Listed below are the calculated maximum atomic spin moment and maximum gap near the Fermi level of 19 zinc vacancies. The calculations were done with PBE in Quantum ESPRESSO.

\begin{tabular}{lrrrr}
\hline
crystal & crystal structure & defect & max. spin moment of an atom (μB) & max. gap near the Fermi level (eV) \\
\hline
ZnTe & I-4m2 & Zn vacancy, −1\% biaxial strain in the (001) plane, cell of 31 atoms & 0.005 & 1.17 \\
ZnO & rock salt & Zn vacancy, cell of 31 atoms & 0.126 & 0.85 \\
ZnSnO3 & R-3 & Zn vacancy, cell of 39 atoms & 0.172 & 1.47 \\
ZnGeCl6 & – & Zn vacancy, sheet, cell of 31 atoms & 0.178 & 2.39 \\
Mg3Zn2O5 & R-3m & Zn vacancy, cell of 39 atoms & 0.194 & 2.79 \\
Mg2ZnO3 & P-3m1 & Zn vacancy, cell of 23 atoms & 0.220 & 3.27 \\
Mg4ZnO5 & R-3m & Zn vacancy, cell of 39 atoms & 0.224 & 3.55 \\
MgZn2O3 & Cm & Zn vacancy (site 2 of 4), cell of 35 atoms & 0.263 & 1.67 \\
MgZn3O4 & Pm & Zn vacancy (site 1 of 3), cell of 31 atoms & 0.268 & 1.56 \\
MgZnSn2O6 & R3 & Zn vacancy, cell of 39 atoms & 0.277 & 2.00 \\
MgZn4O5 & R3m & Zn vacancy (site 1 of 4), cell of 29 atoms & 0.351 & 1.11 \\
MgZnCdO3 & P3m1 & Zn vacancy, cell of 23 atoms & 0.359 & 0.81 \\
MgZn5O6 & R3 & Zn vacancy (site 1 of 3), cell of 23 atoms & 0.359 & 1.32 \\
MgZn3Cd2O6 & C222 & Zn vacancy (site 2 of 2), cell of 23 atoms & 0.371 & 0.56 \\
ZnAl2O4 & spinel & Zn vacancy, cell of 27 atoms & 0.379 & 3.67 \\
MgZnF4 & Cmmm & Zn vacancy, −2\% biaxial strain in the (001) plane, cell of 23 atoms & 0.379 & 5.44 \\
Mg2ZnCdO4 & P3m1 & Zn vacancy, cell of 31 atoms & 0.388 & 1.05 \\
Mg3Zn2CdO6 & Pm & Zn vacancy (site 2 of 2), cell of 23 atoms & 0.408 & 1.37 \\
ZnGa2O4 & spinel & Zn vacancy, cell of 27 atoms & 0.415 & 2.11 \\
\hline
\end{tabular}

- We find no clear connection between the maximum gap near the Fermi level and the maximum atomic spin moment for these crystals.
- At the two ends of the range in maximum gap near the Fermi level are the Zn vacancy in MgZnF4, with 5.44 eV, and the Zn vacancy in MgZn3Cd2O6, with 0.56 eV.
- The mean maximum gap near the Fermi level is 0.95 eV for the 4 crystals that contain cadmium and 2.29 eV for all other entries.